## A table of effective electron mass, Poisson's ratio and elastic constant C11 for crystals that contain potassium

The table below lists the effective electron mass, Poisson's ratio and elastic constant C11 of 11 crystals that contain potassium, calculated with r2SCAN in GPAW 26.7.0.

```
crystal          structure  electron mass (mₑ)  Poisson's ratio  C11 (GPa)
KPbBr3    cubic perovskite               0.220           0.3310      50.73
KSnSb               P6_3mc               0.096           0.2424      50.41
KPbCl3    cubic perovskite               0.276           0.3376      59.67
CsKMgTe2             P-4m2               0.272           0.3507      29.55
CsKMgSe2             P-4m2               0.318           0.3500      35.22
KF               rock salt               0.547           0.2854      78.67
KI               rock salt               0.341           0.2766      31.48
KSnAs               P6_3mc               0.111           0.2344      62.01
K3Bi                 Fm-3m               0.108           0.2627      17.72
K2IBr               P4/mmm               0.367           0.2729      24.01
RbKH2               P4/mmm               0.524           0.2144      54.85
```

Start with the extremes: the Poisson's ratio is highest for CsKMgTe2, at 0.3507, and lowest for RbKH2, at 0.2144. Compare the Poisson's ratio and elastic constant C11 columns: no clear pattern links them.